For 9 crystals of three elements, the table gives volume per atom and formation energy. Everything in it was computed with PET-OMAD-S in UPET 0.3.1.

```
crystal      structure  volume per atom (Å³)  formation energy (eV/atom)
ZnHgSe2         Pmn2_1                25.313                      −0.426
Sn2Pb3S5          C2/m                24.860                      −0.515
ZrAgSi2         P4/nmm                16.503                      −0.465
Ta4C3N           Pm-3m                10.822                      −0.800
Ga5Bi3P2          Imm2                26.284                      −0.058
ZnCd3S4           P3m1                23.333                      −0.659
BaPtAs        P6_3/mmc                25.452                      −0.935
HfMoN             P3m1                13.358                      −0.894
CsKS      half-Heusler                38.436                      −1.047
```

There's no clear trend linking the formation energy to the volume per atom among these crystals. Split the table by whether the crystals contain sulfur: the 3 that do average 28.876 Å³ in volume per atom, the others 19.622 Å³. ZnHgSe2 and BaPtAs have nearly the same volume per atom (25.313 Å³ and 25.452 Å³), but clearly different values of formation energy: −0.426 eV/atom and −0.935 eV/atom.